**Calculated Fermi velocity and density of states near the Fermi level for crystals of the Cu3Au type**

We start from a table of 9 crystals of the Cu3Au type. The columns give the Fermi velocity and density of states near the Fermi level, which were obtained from LDA (VWN) calculations run in FLEUR. The structures used here were relaxed beforehand with PBEsol.

```
crystal	mean Fermi velocity (×10⁵ m/s)	DOS within 0.2 eV of the Fermi level (states/eV per atom)
LiAu3	7.29	0.31
ScAl3	7.11	0.33
NbRu3	4.85	1.10
MnPt3	3.85	0.87
VZn3	3.73	0.47
Zr3Al	3.44	0.72
NbCo3	2.65	1.00
Fe3Sn	2.17	0.91
Fe3Si	1.85	1.15
```

The density of states near the Fermi level ranges from 0.31 states/eV per atom for LiAu3 up to 1.15 states/eV per atom for Fe3Si. Now compare density of states near the Fermi level with Fermi velocity. On the whole, the crystals with a higher density of states near the Fermi level are the ones whose Fermi velocity is lower. An exception appears with NbRu3 and Zr3Al. Although NbRu3 has the higher density of states near the Fermi level (1.10 states/eV per atom against 0.72 states/eV per atom), its Fermi velocity of 4.85 ×10⁵ m/s is higher than the 3.44 ×10⁵ m/s of Zr3Al.